Table of c-axis thermal expansion coefficient at 300 K, shear modulus, c-axis lattice thermal conductivity at 300 K and elastic constant C11 for crystals of space group P6_3/mmc

The c-axis thermal expansion coefficient at 300 K, shear modulus, c-axis lattice thermal conductivity at 300 K and elastic constant C11 below were calculated for 7 crystals of space group P6_3/mmc with PBEsol, using Quantum ESPRESSO 7.5.

| crystal | c-axis thermal expansion coefficient at 300 K (×10⁻⁶/K) | shear modulus (GPa) | c-axis lattice thermal conductivity at 300 K (W/(m K)) | C11 (GPa) |
|---|---|---|---|---|
| LiNbO2 | 17.59 | 108.85 | 5.3 | 445.9 |
| NaNbO2 | 14.02 | 93.16 | 9.0 | 373.4 |
| ScAuO2 | -3.51 | 43.61 | 13.6 | 211.2 |
| Si | 2.35 | 60.70 | 83.9 | 185.7 |
| NaNbS2 | 16.95 | 52.68 | 4.4 | 173.0 |
| LiO | 21.52 | 53.10 | 4.9 | 171.8 |
| NaNbSe2 | 18.95 | 42.75 | 4.0 | 137.9 |

A higher shear modulus tends to go with a higher elastic constant C11. LiO and ScAuO2 are an exception. With 53.10 GPa against 43.61 GPa, LiO has the higher shear modulus, yet its elastic constant C11 of 171.8 GPa is lower than the 211.2 GPa of ScAuO2.

LiNbO2 tops the table in shear modulus with 108.85 GPa, while NaNbSe2 is at the bottom with 42.75 GPa. Down the group, the shear modulus falls step by step: NaNbO2 93.16 GPa, NaNbS2 52.68 GPa, NaNbSe2 42.75 GPa.